Data for point defects in crystals that contain strontium: calculated outward shift of the neighbours and defect formation energy

The table below lists the outward shift of the neighbours and defect formation energy of 12 point defects in crystals that contain strontium. All values were calculated with PBE in VASP 6.6.1.

| crystal | crystal structure | defect | mean outward shift of neighbours (Å) | defect formation energy (eV) |
|---|---|---|---|---|
| SrTiO3 | I4/mcm | Ti vacancy, cell of 29 atoms | 0.07 | 14.566 |
| SrCaAl2O6 | P4/mmm | Al vacancy, cell of 29 atoms | 0.26 | 11.703 |
| Sr2TaAlO6 | Fm-3m | Sr-on-Ta antisite, cell of 40 atoms | 0.22 | 10.854 |
| Ba2SrTi3O9 | Pmm2 | O vacancy (site 5 of 6), cell of 29 atoms | 0.11 | 5.450 |
| SrSi2 | I4_1/amd | Sr vacancy, cell of 29 atoms | -0.04 | 3.253 |
| Sr2Pd4SbAs2P | P4mm | Sr vacancy (17-fold site), cell of 29 atoms | -0.01 | 3.205 |
| SrCu2Sb2 | P4/nmm | Sb vacancy (5-fold site), cell of 29 atoms | -0.34 | 2.439 |
| SrNi2As2 | I4/mmm | Ni-on-As antisite, +3% biaxial strain in the (001) plane, cell of 25 atoms | -0.14 | 1.664 |
| Sr2H3I | P-3m1 | H vacancy (12-fold site), cell of 23 atoms | -0.01 | 0.897 |
| Sr2LiCoN2 | P4_2/mnm | Li-on-Co antisite, cell of 24 atoms | 0.08 | 0.359 |
| SrHfSb2Te2 | P4mm | Hf-on-Sb antisite, cell of 24 atoms | 0.04 | 0.092 |
| BaSrCd4As4 | P-3m1 | Ba-on-Cd antisite (site 1 of 2), cell of 30 atoms | 0.22 | -0.311 |

- Sorting the table by the outward shift of the neighbours leaves the defect formation energy without any clear pattern.
- Averaged over the 4 crystals that contain oxygen, the outward shift of the neighbours is 0.17 Å, compared with -0.03 Å for the rest.
- The outward shift of the neighbours ranges from -0.34 Å for the Sb vacancy in SrCu2Sb2 to 0.26 Å for the Al vacancy in SrCaAl2O6.

Only neutral defects are included. Their energies are given for exchange of atoms with the pure elements.